For 18 films with (010) faces, we collect here the density of states near the Fermi level and work function as obtained from LDA calculations carried out in CP2K. The crystal structures entering these calculations had been relaxed with PBEsol in a prior step.

```
crystal,crystal structure,film,DOS within 0.2 eV of the Fermi level (states/eV per atom),work function (eV)
MnCrAs2(010),Pmc2_1,6.1 Å,0.68,3.403
TiNiS2(010),Imm2,5.6 Å,1.10,4.812
Ti2VCN2(010),Immm,8.3 Å,0.38,3.801
ZrTiSi2(010),Pmc2_1,15.4 Å,0.62,3.991
NiAs2(010),Pnnm,11.5 Å,0.49,4.908
MgAl5(010),–,"7 Å, Al at the surface",0.47,3.952
VNi2(010),Immm,5.3 Å,1.72,4.690
TiNiSi(010),Pnma,7.3 Å,1.06,4.556
ZrTiC2(010),Pmmn,9.6 Å,0.21,4.129
FeNiB(010),Ima2,5.0 Å,0.86,3.899
CoNiSiGe(010),P2_1/m,6.5 Å,0.72,4.649
VCoSi(010),Pnma,7.0 Å,1.28,4.981
GaInSb2(010),Cm,5.7 Å,0.39,4.592
FeB4(010),Pnnm,10.5 Å,0.31,6.076
Al4Co3(010),Cm,6.8 Å,1.07,4.130
Ni2Ge(010),Pnma,5.7 Å,0.66,4.839
Ti2VSi3(010),Amm2,7.5 Å,0.74,4.643
Ni2SiGe(010),Pmn2_1,15.7 Å,0.43,4.643
```

The work function ranges from 3.403 eV for MnCrAs2(010) to 6.076 eV for FeB4(010). The density of states near the Fermi level does not follow the work function in any recognizable way across these crystals. With work functions of 4.690 eV and 4.649 eV, VNi2(010) and CoNiSiGe(010) are almost alike in this respect, but their densities of states near the Fermi level, 1.72 states/eV per atom and 0.72 states/eV per atom, are clearly apart.